# Densities of states near the Fermi level in crystals with the rock-salt structure that contain nitrogen

Here we collect the densities of states near the Fermi level of 6 crystals with the rock-salt structure that contain nitrogen. The values come from calculations with PBE, run in Elk. The crystal structures had been relaxed with r2SCAN before these calculations. The mean atomic mass is set by the formula of each crystal. The calculations do not affect it.

| crystal | mean atomic mass (u) | DOS within 0.2 eV of the Fermi level (states/eV per atom) |
|---|---|---|
| ScN | 29.5 | 0.02 |
| TiN | 30.9 | 0.42 |
| VN | 32.5 | 0.83 |
| ZrN | 52.6 | 0.34 |
| NbN | 53.5 | 0.50 |
| InN | 64.4 | 0.01 |

Knowing the mean atomic mass of a crystal here says little about its density of states near the Fermi level. Of all crystals here, VN has the highest density of states near the Fermi level, with 0.83 states/eV per atom. At the other end is InN, with 0.01 states/eV per atom.